# Computed density, band gap and effective electron mass, crystals that contain magnesium

Entries: 8 crystals that contain magnesium. Columns: density, band gap and effective electron mass, as calculated with LDA in SIESTA. Mean atomic mass comes from the formula alone, not from the calculations. As is usual for LDA, the calculated band gaps tend to fall short of measured ones.

```
crystal       structure  mean atomic mass (u)  density (g/cm³)  band gap (eV)  electron mass (mₑ)
Mg2CdC3N6          C2/m                  23.4             3.45            2.7                0.96
Ca3MgSe4           Imm2                  57.6             3.36            2.1                0.26
Mg3TeSeS           P3m1                  51.9             3.21            1.5                0.20
MgGa2In2CdO8         Cm                  45.3             6.24            1.4                0.21
Mg2CdHg2S5        I-4m2                  72.2             5.04            1.0                0.13
Mg2ZnHgTe3S        Pmm2                  91.2             5.25            0.6                0.11
MgHg2PbTe4          R3m                 142.9             6.58            0.5                0.10
Mg2CdHg2Se5       I-4m2                  95.7             5.79            0.5                0.06
```

Of the entries, 4 contain mercury. Their band gap averages 0.7 eV, that of the others 1.9 eV. The band gap and the effective electron mass tend to rise together, with some exceptions. The comparison between Mg3TeSeS and MgGa2In2CdO8 breaks the pattern. The band gap is 1.5 eV for Mg3TeSeS and 1.4 eV for MgGa2In2CdO8, but the effective electron mass of Mg3TeSeS, 0.20 mₑ, is smaller than the 0.21 mₑ found for MgGa2In2CdO8.